## Calculated electron affinity and band gap for films that contain antimony

For this part of the report, 12 films that contain antimony were calculated with LDA in CP2K 2026.2, and their electron affinity and band gap are given in the table. All crystals had first been relaxed with PBEsol, and these structures were then used for the calculations.

\begin{tabular}{lrrrr}
\hline
crystal & crystal structure & film & electron affinity (eV) & band gap (eV) \\
\hline
Ga4SbAsP2(010) & Cm & 4.0 Å & 3.861 & 1.5 \\
AlInSbN(11-20) & P3m1 & 3.9 Å & 3.828 & 1.5 \\
AlGa2SbAs2(100) & Pmn2\_1 & 4.1 Å & 3.855 & 1.4 \\
GaAlSb2(11-20) & R3m & 4.3 Å & 3.961 & 1.2 \\
AlIn4Sb2P3(11-20) & R3m & 8.6 Å & 4.148 & 1.0 \\
Tl2BiSbSe4(010) & C2/m & 8.4 Å & 3.818 & 1.0 \\
AlIn2Sb2P(010) & Cm & 8.8 Å & 4.133 & 1.0 \\
In3SbP2(100) & I-4m2 & 4.3 Å & 3.962 & 1.0 \\
NaSbTe2(11-20) & R-3m & 8.7 Å & 4.011 & 0.8 \\
Si4SbN3O2(110) & – & 9 Å, Sb at the surface & 4.431 & 0.6 \\
Ga2In2SbAs3(11-20) & R3m & 10.6 Å & 4.293 & 0.6 \\
Ga2InSbAs2(11-20) & P3m1 & 6.3 Å & 4.763 & 0.2 \\
\hline
\end{tabular}

I found that a larger band gap usually went together with a smaller electron affinity. This did not hold for Ga4SbAsP2(010) and Tl2BiSbSe4(010). The band gap of Ga4SbAsP2(010) was larger, 1.5 eV against 1.0 eV, yet its electron affinity was larger, 3.861 eV against 3.818 eV. The electron affinity ranged from 3.818 eV for Tl2BiSbSe4(010) to 4.763 eV for Ga2InSbAs2(11-20).